# Calculated Poisson's ratio, Young's modulus and refractive index of crystals of space group Fm-3m

For 10 crystals of space group Fm-3m, the table gives the Poisson's ratio, Young's modulus and refractive index as calculated with PBEsol in Quantum ESPRESSO 7.5.

| crystal | Poisson's ratio | Young's modulus (GPa) | long-wavelength refractive index |
|---|---|---|---|
| Cs2SnF6 | 0.325 | 15 | 1.5 |
| NaAsF6 | 0.323 | 22 | 1.3 |
| NaSbF6 | 0.320 | 23 | 1.3 |
| K2PdF6 | 0.290 | 25 | 1.5 |
| Cs2NaAlCl6 | 0.256 | 34 | 1.7 |
| YScF6 | 0.320 | 94 | 1.4 |
| Cs2MgZnF6 | 0.287 | 94 | 1.6 |
| Ba2ZrSnO6 | 0.250 | 239 | 2.2 |
| Sr2TaGaO6 | 0.265 | 251 | 2.1 |
| Ba2ZrTiO6 | 0.246 | 262 | 2.4 |

As a rule, where the Poisson's ratio is higher, the refractive index is lower. One departure is seen for Cs2SnF6, whose Poisson's ratio of 0.325 is higher than the 0.320 of NaSbF6, while its refractive index of 1.5 is higher than the 1.3 of NaSbF6. For the 3 crystals that contain oxygen, the mean refractive index is 2.2. For all others it is 1.5.